The mean nearest-neighbour distance and surface energy of films with (100) faces that contain palladium

This table gives the mean nearest-neighbour distance and surface energy of 8 films with (100) faces that contain palladium. The figures were calculated, using EAM within LAMMPS.

| crystal | crystal structure | film | mean nearest-neighbour distance (Å) | surface energy (J/m²) |
|---|---|---|---|---|
| FeCoPd(100) | I4mm | 4.2 Å | 2.4678 | 1.9 |
| FeCo2Pd2(100) | C2/m | 10.9 Å | 2.5326 | 2.0 |
| Fe2PdPt(100) | I4/mmm | 3.8 Å | 2.5480 | 2.2 |
| Pd2Pt3(100) | C2/m | 4.0 Å | 2.6693 | 2.2 |
| TiAgPd2(100) | Pmmn | 4.6 Å | 2.6739 | 1.4 |
| TaPd3(100) | I4/mmm | 3.9 Å | 2.6754 | 1.7 |
| Au3Pd2(100) | C2/m | 12.1 Å | 2.7388 | 1.3 |
| AgAu3Pd2(100) | C2/m | 6.9 Å | 2.7594 | 1.1 |

Of the crystals in the table, 3 contain iron. Their surface energy averages 2.0 J/m², against 1.5 J/m² for the others. The surface energy and the mean nearest-neighbour distance tend to move in opposite directions: a higher surface energy mostly goes with a smaller mean nearest-neighbour distance. The trend does not hold for Pd2Pt3(100) and FeCoPd(100). Although the surface energy of Pd2Pt3(100) is higher (2.2 J/m² against 1.9 J/m²), its mean nearest-neighbour distance of 2.6693 Å is larger than the 2.4678 Å of FeCoPd(100).